### Mean nearest-neighbour distance, formation energy, density and density of states near the Fermi level for crystals that contain silicon

Below are the mean nearest-neighbour distance, formation energy, density and density of states near the Fermi level of 8 crystals that contain silicon. These were computed, not measured. We used PBE as run in CP2K.

| crystal | structure | mean nearest-neighbour distance (Å) | formation energy (eV/atom) | density (g/cm³) | DOS within 0.2 eV of the Fermi level (states/eV per atom) |
|---|---|---|---|---|---|
| LiSi2C4 | Amm2 | 1.690 | 0.40 | 2.1 | 0.18 |
| MgSi2B2 | Pnnm | 2.102 | 0.19 | 2.4 | 0.24 |
| ZrTi2VSi4 | Pmmm | 2.589 | -0.44 | 4.8 | 0.59 |
| ZrTiSi2 | P2/m | 2.637 | -0.54 | 4.9 | 0.53 |
| Ti3TaSi4 | Pmmm | 2.600 | -0.46 | 6.1 | 0.61 |
| Ni2IrSi6 | P-3m1 | 2.368 | -0.35 | 6.2 | 0.27 |
| Zr2HfTiSi4 | Pm | 2.576 | -0.87 | 6.4 | 0.28 |
| PdPt3Si2Ge2 | Pm | 2.459 | -0.51 | 11.5 | 0.26 |

A larger mean nearest-neighbour distance generally went with a higher density of states near the Fermi level. This was a tendency, not a strict rule. The tendency failed for ZrTiSi2 and ZrTi2VSi4. ZrTiSi2 had a larger mean nearest-neighbour distance (2.637 Å against 2.589 Å). But its density of states near the Fermi level of 0.53 states/eV per atom was lower than the 0.59 states/eV per atom of ZrTi2VSi4.

Of all the crystals, ZrTiSi2 reached the largest mean nearest-neighbour distance: 2.637 Å. LiSi2C4 had the smallest mean nearest-neighbour distance: 1.690 Å. Ti3TaSi4 and Zr2HfTiSi4 had nearly the same mean nearest-neighbour distance, 2.600 Å and 2.576 Å. Their density of states near the Fermi level differed clearly: 0.61 states/eV per atom against 0.28 states/eV per atom. These were calculated crystals. The calculations did not show that all can be made, and some exist only on paper.